We calculated the density and volume per atom for 13 crystals of the CsCl type and collected the results in the table below. The method was PBE, and the program was the unnamed code. The mean atomic mass depended only on the formula, so it was not part of the calculated results.

| crystal | density (g/cm³) | mean atomic mass (u) | volume per atom (Å³) |
|---|---|---|---|
| LiF | 2.6 | 13 | 8.4 |
| MgO | 3.6 | 20 | 9.4 |
| AlO | 3.4 | 21 | 10.6 |
| BeNi | 6.3 | 34 | 8.9 |
| RbCl | 3.1 | 60 | 32.1 |
| ScBr | 5.1 | 62 | 20.2 |
| TaN | 15.5 | 97 | 10.4 |
| CsGa | 3.9 | 101 | 43.7 |
| LaSe | 7.1 | 109 | 25.6 |
| OsSi | 14.0 | 109 | 13.0 |
| BiS | 8.7 | 121 | 22.9 |
| RuBi | 13.1 | 155 | 19.7 |
| WBi | 16.0 | 196 | 20.4 |

The density was highest for WBi at 16.0 g/cm³ and lowest for LiF at 2.6 g/cm³. As a rule, a higher mean atomic mass went along with a higher density in this table. The rule was a tendency, and it had exceptions. The trend breaks for BiS and TaN. Although the mean atomic mass of BiS is higher (121 u, compared with 97 u for TaN), the density of BiS is lower (8.7 g/cm³, compared with 15.5 g/cm³). At first it may seem odd that BiS was less dense than TaN while having heavier atoms. The explanation was the space each atom occupied, 22.9 Å³ for BiS against 10.4 Å³ for TaN. Density is mean atomic mass divided by volume per atom, and here the volume won. We found a further exception when we compared RbCl with MgO. The mean atomic mass of RbCl was higher, at 60 u against 20 u, while its density was lower, at 3.1 g/cm³ against 3.6 g/cm³. RbCl turned out less dense than MgO even though its atoms were heavier. This was because the volume per atom of RbCl was 32.1 Å³, compared with 9.4 Å³ for MgO. Since density equals mean atomic mass over volume per atom, the larger volume outweighed the higher mass.